### Calculated density of states near the Fermi level and work function of films with (0001) faces that contain silver

Here 6 films with (0001) faces that contain silver are set out with their density of states near the Fermi level and work function. None of these figures is measured: each was computed with r2SCAN in GPAW. All geometries were taken from earlier relaxations with PBE.

| crystal | crystal structure | film | DOS within 0.2 eV of the Fermi level (states/eV per atom) | work function (eV) |
|---|---|---|---|---|
| TiAg(0001) | – | 9 Å, Ag at the surface | 0.957 | 3.793 |
| LiAg2(0001) | P-3m1 | 6.9 Å | 0.301 | 4.117 |
| Ag(0001) | – | 7 Å, Ag at the surface | 0.287 | 4.453 |
| Cu2Ag(0001) | – | 7 Å, Cu at the surface | 0.342 | 4.515 |
| Ag2Au(0001) | CdI2 type | 14.5 Å | 0.280 | 4.559 |
| AgAu2(0001) | – | 7 Å, Au at the surface | 0.285 | 4.917 |

Looking down the work function column, the values run from 3.793 eV for TiAg(0001) up to 4.917 eV for AgAu2(0001). The work function and the density of states near the Fermi level broadly move in opposite directions: the crystals with a larger work function are, for the most part, those with a lower density of states near the Fermi level. This does not hold for every pair. Although the work function of Cu2Ag(0001) (4.515 eV) is larger than that of LiAg2(0001) (4.117 eV), the density of states near the Fermi level of Cu2Ag(0001) is higher: 0.342 states/eV per atom against 0.301 states/eV per atom.